For 10 point defects in crystals that contain palladium, we calculated the substitution energy and change in volume per atom with PBEsol, using VASP 6.6.1, and gathered the results in the table.

```
crystal,crystal structure,defect,substitution energy (eV),change in volume (%)
BaPd5,P6/mmm,"Cs-doped, cell of 36 atoms",3.102,0.361
Al3Pd2,C2/m,"Ag-doped, −1.5% biaxial strain in the (11-20) plane, cell of 30 atoms",1.731,0.447
Cs2PdI6,Fm-3m,"Ir-doped, cell of 36 atoms",0.728,0.955
Pd,fcc,"Ir-doped, cell of 27 atoms",0.494,-0.177
PdTe2,Pa-3,"Co-doped, cell of 24 atoms",0.378,-1.910
K2PdCl4,P4/mmm,"Sb-doped, cell of 28 atoms",0.218,1.776
InPd,R-3m,"Sn-doped, cell of 32 atoms",0.088,0.147
Pd2Pt3,C2/m,"Ni-doped, cell of 30 atoms",0.046,-0.787
PdS,NiAs type,"As-doped, +2% biaxial strain in the (0001) plane, cell of 36 atoms",-0.174,0.247
Ti3Pd5,P4/mmm,"Sc-doped, cell of 32 atoms",-0.352,0.836
```

Cs-doped BaPd5 has the highest substitution energy in the table, at 3.102 eV, and Sc-doped Ti3Pd5 the lowest, at -0.352 eV. There is no clear trend linking substitution energy and change in volume per atom among these crystals.

Defect energies here describe neutral defects, where atoms are exchanged with the pure elements.